Band gap and electron affinity in a set of sheets that contain germanium

Using GPAW 26.7.0 with MS2, the band gap and electron affinity of 11 sheets that contain germanium were calculated, and they are listed in the following table. Before these calculations, the structures were relaxed with a different method, PBE.

\begin{tabular}{lrr}
\hline
crystal & band gap (eV) & electron affinity (eV) \\
\hline
Ge2SeS & 1.45 & 3.35 \\
GeSnSe4 & 0.47 & 5.56 \\
GeSe & 1.23 & 3.40 \\
GeBrN & 1.73 & 4.89 \\
SiGeSe2S2 & 0.35 & 5.82 \\
Ge4Se3S & 1.32 & 3.38 \\
GeBiSbS4 & 1.12 & 4.88 \\
CrMoGe2Te6 & 0.35 & 4.89 \\
GeBiSbSe4 & 0.91 & 4.76 \\
Ge4SeS3 & 1.64 & 3.33 \\
GeS & 1.88 & 3.30 \\
\hline
\end{tabular}

The band gap and the electron affinity tend to move in opposite directions: a larger band gap usually goes with a smaller electron affinity. GeBrN goes against this tendency: its band gap is larger than that of GeSe (1.73 eV against 1.23 eV), yet its electron affinity is larger (4.89 eV against 3.40 eV). The largest electron affinity belongs to SiGeSe2S2, at 5.82 eV, while GeS has the smallest, at 3.30 eV.